Here we look at 6 crystals that contain oxygen. For each one, AM05 calculations in SIESTA 5.4.2 gave the degree of spin polarisation near the Fermi level and net spin moment per atom shown in the table. The structures used here come from an earlier relaxation with PBE, a different method.

```
crystal,structure,degree of spin polarisation (%),net moment per atom (μB)
MnBiO3,R3m,99.86,0.80
TiVO4,Cmmm,98.74,0.17
CdCuSn2O6,R3,97.19,0.10
NbVO4,Cmmm,84.84,0.31
V3MoO6,R3,52.35,0.31
CrBiPO,P4/nmm,17.85,0.55
```

Start with the extremes: the degree of spin polarisation near the Fermi level is highest for MnBiO3, at 99.86 %, and lowest for CrBiPO, at 17.85 %. There is no clear tendency between net spin moment per atom and degree of spin polarisation near the Fermi level among these crystals.